Listed below are 9 crystals that contain arsenic with their elastic constant C13, mean nearest-neighbour distance and elastic constant C11, calculated in the chgnet package at the CHGNet 0.3.0 level.

```
crystal	structure	C13 (GPa)	mean nearest-neighbour distance (Å)	C11 (GPa)
BaCd2As2	P-3m1	27.72	2.9083	40
BaIn2As2	P6_3/mmc	23.65	2.9043	32
AlAs	wurtzite	53.55	2.4803	67
MgBe2As2	P-3m1	71.49	2.3635	116
Ga2BAs3	P3m1	69.51	2.2788	93
Ga3As2N	P3m1	51.27	2.2381	58
InNi2AsO6	R3	91.41	1.9379	211
Fe3AsO7	R3m	75.56	1.8309	117
ScAsO4	I-4	10.27	1.7532	16
```

The sequence of crystals by elastic constant C11 matches their sequence by elastic constant C13 entry for entry. In the table, the elastic constant C13 of InNi2AsO6 (91.41 GPa) is the highest, and that of ScAsO4 (10.27 GPa) the lowest.